For 8 crystals of three elements, the Poisson's ratio, minimum direct gap and Young's modulus were computed at the SG4 level in VASP and are listed here.

```
crystal                    Poisson's ratio  minimum direct gap (eV)  Young's modulus (GPa)
ScCuSe2 (I-42d)                      0.460                      1.3                  15.70
AlAgTe2 (P-4m2)                      0.363                      0.6                  41.41
Ba2Cu2O3 (C2/m)                      0.339                      2.0                  46.94
HfCdN2 (I4_1/amd)                    0.290                      1.7                 242.29
MgGeN2 (I-42d)                       0.289                      2.6                 200.07
Ca2MgO3 (P-3m1)                      0.235                      4.3                 196.84
CaGeO3 (cubic perovskite)            0.230                      1.9                 308.11
SrGeO3 (cubic perovskite)            0.212                      1.0                 307.73
```

Of the crystals in the table, ScCuSe2 had the highest Poisson's ratio (0.460) and SrGeO3 the lowest Poisson's ratio (0.212). Crystals with a higher Poisson's ratio mostly had a lower Young's modulus, though not in every case. Comparing HfCdN2 with Ca2MgO3 gave an exception. HfCdN2 had a higher Poisson's ratio, 0.290 against 0.235, and still a Young's modulus that was higher, 242.29 GPa against 196.84 GPa. We split the table into the 4 crystals that contain oxygen and the rest. Their mean Poisson's ratios were 0.254 and 0.350.